Tabulated shear modulus and mean nearest-neighbour distance for crystals of three elements

The following table gives the calculated shear modulus and mean nearest-neighbour distance of 12 crystals of three elements. The calculations were carried out with PET-MAD-S 1.6 in UPET 0.3.1.

| crystal | structure | shear modulus (GPa) | mean nearest-neighbour distance (Å) |
|---|---|---|---|
| AlCuO2 | P6_3/mmc | 93.02 | 1.869 |
| Al7InP8 | R3m | 44.31 | 2.377 |
| OsSbP | Pmn2_1 | 117.39 | 2.447 |
| ZnCd4S5 | Imm2 | 18.20 | 2.459 |
| Al6Cu2Ru | Cmmm | 37.14 | 2.506 |
| Ir3Te2Se4 | Cm | 49.84 | 2.519 |
| Zr3TeS2 | R32 | 77.27 | 2.705 |
| CuAu2Sn3 | C2/m | 24.91 | 2.706 |
| CaCd3Ge | P4/nmm | 15.39 | 2.832 |
| Mg6AlSn | P-6m2 | 20.31 | 3.087 |
| TlPbI3 | Pnma | 7.05 | 3.264 |
| Cs3BrCl2 | Immm | 6.13 | 3.497 |

Among the crystals listed, Cs3BrCl2 has the largest mean nearest-neighbour distance, at 3.497 Å, whereas the smallest mean nearest-neighbour distance, 1.869 Å, belongs to AlCuO2. A tendency is seen for the shear modulus to decrease as the mean nearest-neighbour distance increases: crystals with a larger mean nearest-neighbour distance mostly show a lower shear modulus. Comparison of Zr3TeS2 with ZnCd4S5 shows a departure from this pattern. The mean nearest-neighbour distance of Zr3TeS2 is larger (2.705 Å compared with 2.459 Å), whereas its shear modulus is higher (77.27 GPa compared with 18.20 GPa). A nearly equal mean nearest-neighbour distance is found for Zr3TeS2 (2.705 Å) and CuAu2Sn3 (2.706 Å), whereas the shear modulus is 77.27 GPa for the former and 24.91 GPa for the latter.